# Elastic constant C12 and lattice thermal conductivity at 300 K for a set of crystals that contain gallium

This table contains the elastic constant C12 and lattice thermal conductivity at 300 K of 8 crystals that contain gallium. All values were obtained from calculations with PET-OMAD-S in UPET 0.3.1.

| crystal | structure | C12 (GPa) | lattice thermal conductivity at 300 K (W/(m K)) |
|---|---|---|---|
| Sc2GaIn2N5 | R-3m | 137.4 | 6.2 |
| AlGa2N3 | P3m1 | 116.6 | 122.1 |
| AgGaS2 | I-42d | 64.0 | 1.7 |
| GaAlP2 | I-42d | 60.8 | 38.8 |
| Ga3In2P5 | R3m | 46.2 | 27.0 |
| GaAs | Pa-3 | 36.0 | 10.4 |
| Al2GaSb3 | P3m1 | 29.6 | 32.6 |
| AlGa2As3 | I-4m2 | 24.4 | 26.6 |

Among these crystals, the elastic constant C12 is highest for Sc2GaIn2N5 (137.4 GPa) and lowest for AlGa2As3 (24.4 GPa). There is no evident relation in this table between the lattice thermal conductivity at 300 K of a crystal and its elastic constant C12.